**Effective electron mass, volume per atom and minimum direct gap for a set of crystals of four elements**

This table collects effective electron mass, volume per atom and minimum direct gap for 16 crystals of four elements, each calculated with AM05 in SIESTA 5.4.2.

| crystal | electron mass (mₑ) | volume per atom (Å³) | minimum direct gap (eV) |
|---|---|---|---|
| MgZn3Te2Se2 (P3m1) | 0.13 | 27.2 | 0.83 |
| Sc2GaInS6 (P-3m1) | 0.14 | 22.3 | 0.49 |
| MgZn4Se2S3 (R3m) | 0.15 | 21.9 | 1.66 |
| Mg3ZnTe3Se (R3m) | 0.16 | 30.6 | 1.95 |
| Mg4AsNCl2 (I-4m2) | 0.19 | 18.1 | 1.30 |
| Mg4PNCl2 (I-4m2) | 0.22 | 17.4 | 1.66 |
| ScAlIn2O6 (P-6m2) | 0.27 | 12.0 | 2.33 |
| TiSnPb2O6 (Fm-3m) | 0.30 | 13.0 | 2.49 |
| LaNbPb2O6 (C2/m) | 0.35 | 15.5 | 1.95 |
| Y2CdSiO6 (R-3) | 0.47 | 11.7 | 3.91 |
| KAlSiO4 (P31c) | 0.48 | 14.6 | 4.64 |
| Sc2AlInN4 (Cm) | 0.51 | 10.9 | 1.55 |
| KNaSeO4 (P-3m1) | 0.58 | 15.9 | 3.11 |
| LaTa3Pb3O12 (R3m) | 0.64 | 13.2 | 2.99 |
| KLi2CuO2 (I4mm) | 0.85 | 13.3 | 3.01 |
| Sc2AlGaN4 (I-4) | 1.63 | 12.6 | 2.85 |

As a rule, the entries with a larger effective electron mass are those with a smaller volume per atom. KNaSeO4 and ScAlIn2O6 go against this: KNaSeO4 has the larger effective electron mass of the two (0.58 mₑ against 0.27 mₑ), yet its volume per atom is larger, 15.9 Å³ against 12.0 Å³. The mean volume per atom is 26.6 Å³ among the 3 crystals that contain zinc and 14.7 Å³ among the others. At the top of the range in volume per atom stands Mg3ZnTe3Se with 30.6 Å³. At the bottom stands Sc2AlInN4 with 10.9 Å³.